# Data set: elastic constant C44, bulk modulus and volume per atom of elemental crystals

Each row of the table corresponds to one of 9 elemental crystals and gives its elastic constant C44, bulk modulus and volume per atom. The values were calculated with r2SCAN using GPAW.

\begin{tabular}{lrrrr}
\hline
crystal & structure & C44 (GPa) & bulk modulus (GPa) & volume per atom (Å³) \\
\hline
K & bcc & 2.75 & 3.71 & 74.0 \\
Al & P6\_3/mmc & 33.64 & 91.84 & 16.0 \\
Mn & fcc & 194.58 & 290.54 & 10.5 \\
Rh & fcc & 188.54 & 274.69 & 14.0 \\
Li & fcc & 10.70 & 13.16 & 21.1 \\
Cu & fcc & 89.43 & 161.92 & 11.6 \\
Cu & hcp & 45.52 & 160.72 & 11.6 \\
Ir & fcc & 266.23 & 364.67 & 14.2 \\
Pb & hcp & 5.53 & 43.29 & 30.9 \\
\hline
\end{tabular}

The bulk modulus is highest for Ir, with 364.67 GPa, and lowest for K, with 3.71 GPa. In general, the elastic constant C44 follows the bulk modulus: where the bulk modulus is higher, the elastic constant C44 is usually higher too. Set against Li, Pb breaks the pattern: with 43.29 GPa its bulk modulus is higher than the 13.16 GPa of Li, but with 5.53 GPa its elastic constant C44 is lower than the 10.70 GPa of Li.